Shear modulus, elastic constant C12 and formation energy of crystals that contain cobalt

For 6 crystals that contain cobalt, the shear modulus, elastic constant C12 and formation energy given here were calculated with optB88-vdW, using VASP.

```json
[
  {"crystal": "Al2CoPt", "structure": "Heusler", "shear modulus (GPa)": 70.34, "C12 (GPa)": 146.7, "formation energy (eV/atom)": -0.78},
  {"crystal": "Al2CoNi", "structure": "Heusler", "shear modulus (GPa)": 59.28, "C12 (GPa)": 151.2, "formation energy (eV/atom)": -0.62},
  {"crystal": "Al3Co2", "structure": "P-3m1", "shear modulus (GPa)": 77.50, "C12 (GPa)": 99.1, "formation energy (eV/atom)": -0.50},
  {"crystal": "MnAlCoSi", "structure": "F-43m", "shear modulus (GPa)": 110.31, "C12 (GPa)": 136.0, "formation energy (eV/atom)": -0.40},
  {"crystal": "Al2Co", "structure": "antifluorite", "shear modulus (GPa)": 50.06, "C12 (GPa)": 80.4, "formation energy (eV/atom)": -0.38},
  {"crystal": "CoSi2", "structure": "fluorite", "shear modulus (GPa)": 61.26, "C12 (GPa)": 142.6, "formation energy (eV/atom)": -0.37}
]
```

For the crystals listed, the shear modulus and the formation energy appear to be unrelated in any clear way. At 110.31 GPa, the shear modulus of MnAlCoSi is the highest listed here. The lowest value, 50.06 GPa, is that of Al2Co.